## Computed values of mean nearest-neighbour distance and surface energy for films with (001) faces

For 16 films with (001) faces, the mean nearest-neighbour distance and surface energy were calculated with PBEsol, using VASP, and the results are collected in the following table.

\begin{tabular}{lrrrr}
\hline
crystal & crystal structure & film & mean nearest-neighbour distance (Å) & surface energy (J/m²) \\
\hline
In(001) & I4/mmm & 4.3 Å & 3.1930 & 0.6 \\
CsSrBr3(001) & Pnma & 8.1 Å & 3.0554 & 0.2 \\
BiSb(001) & P2/m & 12.8 Å & 2.9468 & 0.3 \\
Au(001) & fcc & 8.3 Å & 2.8585 & 1.2 \\
TaW2(001) & Fmmm & 6.8 Å & 2.7413 & 3.6 \\
TiW4(001) & C2/m & 8.2 Å & 2.5887 & 4.0 \\
InSe(001) & Pnnm & 6.2 Å & 2.5640 & 0.5 \\
NiGe(001) & Pnma & 5.7 Å & 2.3180 & 1.6 \\
InN(001) & rock salt & 13.9 Å & 2.3118 & 0.9 \\
PtS2(001) & Pnnm & 3.7 Å & 2.1407 & 0.1 \\
TaNb4N5(001) & I4/m & 6.5 Å & 2.1289 & 1.7 \\
Sr2VO4(001) & I4/mmm & 12.6 Å & 2.1009 & 0.7 \\
Sc2AlN3(001) & Immm & 4.6 Å & 2.0823 & 3.2 \\
TiMoN2O2(001) & C2/m & 18.9 Å & 1.8426 & 0.8 \\
TiO2(001) & P2\_1/c & 4.9 Å & 1.8153 & 0.8 \\
Li2CO3(001) & C2/c & 5.6 Å & 1.4836 & 0.2 \\
\hline
\end{tabular}

For the crystals listed here, the surface energy cannot be predicted from the mean nearest-neighbour distance in any clear way. With mean nearest-neighbour distance values of 2.1407 Å and 2.1289 Å, PtS2(001) and TaNb4N5(001) are nearly matched, but the surface energy of PtS2(001) (0.1 J/m²) differs clearly from that of TaNb4N5(001) (1.7 J/m²).